Work function, mean nearest-neighbour distance and density of states near the Fermi level of films that contain gold

Here are calculated values for 10 films that contain gold, covering work function, mean nearest-neighbour distance and density of states near the Fermi level, obtained with PBEsol using the unnamed plane-wave code.

\begin{tabular}{lrrrrr}
\hline
crystal & crystal structure & film & work function (eV) & mean nearest-neighbour distance (Å) & DOS within 0.2 eV of the Fermi level (states/eV per atom) \\
\hline
Zr4AgAu(110) & P4/mmm & 4.6 Å & 4.027 & 2.8282 & 1.38 \\
Hf2Au(110) & I4/mmm & 9.1 Å & 3.935 & 2.8539 & 1.32 \\
InNi2AuPd2Sb2(100) & – & 7 Å, Au at the surface & 4.614 & 2.5012 & 0.64 \\
In2AuSb3(010) & Imm2 & 20.9 Å & 4.727 & 2.7155 & 0.52 \\
Tl2Au(101) & I4/mcm & 6.7 Å & 3.827 & 2.8372 & 0.47 \\
CuAuGeSn(10-10) & – & 7 Å, Ge at the surface & 4.474 & 2.5618 & 0.42 \\
ZnGaAu(10-10) & P-62m & 6.3 Å & 4.497 & 2.6029 & 0.40 \\
AlAuHg(001) & – & 9 Å, Hg at the surface & 4.615 & 2.7980 & 0.39 \\
Cu3Au(111) & – & 11 Å, Cu at the surface & 5.016 & 2.5839 & 0.36 \\
BeAu(001) & P2\_13 & 9.3 Å & 4.817 & 2.3810 & 0.26 \\
\hline
\end{tabular}

The density of states near the Fermi level and the work function broadly run against each other here: where the first is higher, the second is usually smaller. The trend breaks for In2AuSb3(010) relative to ZnGaAu(10-10), where a higher density of states near the Fermi level (0.52 states/eV per atom rather than 0.40 states/eV per atom) comes with a work function that is larger, namely 4.727 eV rather than 4.497 eV. Zr4AgAu(110) and Tl2Au(101) also go against the trend: Zr4AgAu(110) has the higher density of states near the Fermi level (1.38 states/eV per atom against 0.47 states/eV per atom), yet its work function is larger, at 4.027 eV compared with 3.827 eV for Tl2Au(101). The density of states near the Fermi level is highest for Zr4AgAu(110), at 1.38 states/eV per atom, and lowest for BeAu(001), at 0.26 states/eV per atom.